Using MACE-MPA-0 within MACE, we calculated the transverse speed of sound, longitudinal speed of sound, bulk modulus and Young's modulus of 15 crystals of space group Cm that contain germanium. The results are collected in the table.

| crystal | transverse speed of sound (km/s) | longitudinal speed of sound (km/s) | bulk modulus (GPa) | Young's modulus (GPa) |
|---|---|---|---|---|
| Y2GeSnO7 | 2.71 | 5.48 | 95.7 | 93 |
| Si13Ge | 4.38 | 7.71 | 85.0 | 122 |
| VW2Si3Ge3 | 3.85 | 6.24 | 179.6 | 332 |
| Lu2SiGeO7 | 3.09 | 5.98 | 147.8 | 161 |
| Al3GaGeSb2Te | 2.35 | 4.37 | 50.7 | 62 |
| TaW3Si4Ge4 | 3.66 | 6.13 | 212.4 | 352 |
| Ge7Sn | 2.66 | 4.72 | 67.0 | 94 |
| Li2GeSe3 | 1.54 | 2.96 | 20.2 | 23 |
| Y2HfGeO7 | 2.61 | 5.48 | 110.1 | 97 |
| TaWSi2Ge2 | 3.54 | 5.89 | 189.6 | 321 |
| TaW2Si5Ge | 4.00 | 6.77 | 244.3 | 395 |
| WSiGe | 3.82 | 6.36 | 229.3 | 389 |
| Si5Ge3C2 | 3.03 | 5.96 | 91.3 | 95 |
| Sc2TiGeO7 | 3.72 | 7.46 | 136.9 | 137 |
| GeSn7 | 1.69 | 3.32 | 39.7 | 42 |

A higher Young's modulus is, for the most part, accompanied by a higher bulk modulus. This tendency is not without exceptions. Although Si13Ge has the higher Young's modulus (122 GPa against 93 GPa for Y2GeSnO7), its bulk modulus of 85.0 GPa is lower than that of Y2GeSnO7, 95.7 GPa. Among the crystals considered, TaW2Si5Ge has the highest Young's modulus (395 GPa), while Li2GeSe3 has the lowest (23 GPa).